**A table of lattice parameter a and density for crystals with the bcc structure**

In this example, UPET and PET-OMat-S were used to calculate the lattice parameter a and density for 12 crystals with the bcc structure, and the results are collected in the table below.

| crystal | a (Å) | density (g/cm³) |
|---|---|---|
| Ir | 3.11 | 21.176 |
| Au | 3.30 | 18.167 |
| Pb | 3.98 | 10.891 |
| Mo | 3.16 | 10.091 |
| Ag | 3.30 | 10.004 |
| Cu | 2.87 | 8.913 |
| Nb | 3.32 | 8.435 |
| Mn | 2.83 | 8.066 |
| Sn | 3.81 | 7.121 |
| V | 3.00 | 6.296 |
| La | 4.26 | 5.987 |
| Li | 3.43 | 0.572 |

A quick scan shows that the lattice parameter a ranges from 2.83 Å for Mn up to 4.26 Å for La. In this set of crystals, the lattice parameter a does not tell us much about the density. The two show no clear connection. Two crystals, Ir and Mo, have nearly equal lattice parameter a (3.11 Å, 3.16 Å). Their density, on the other hand, is clearly different: 21.176 g/cm³ compared with 10.091 g/cm³.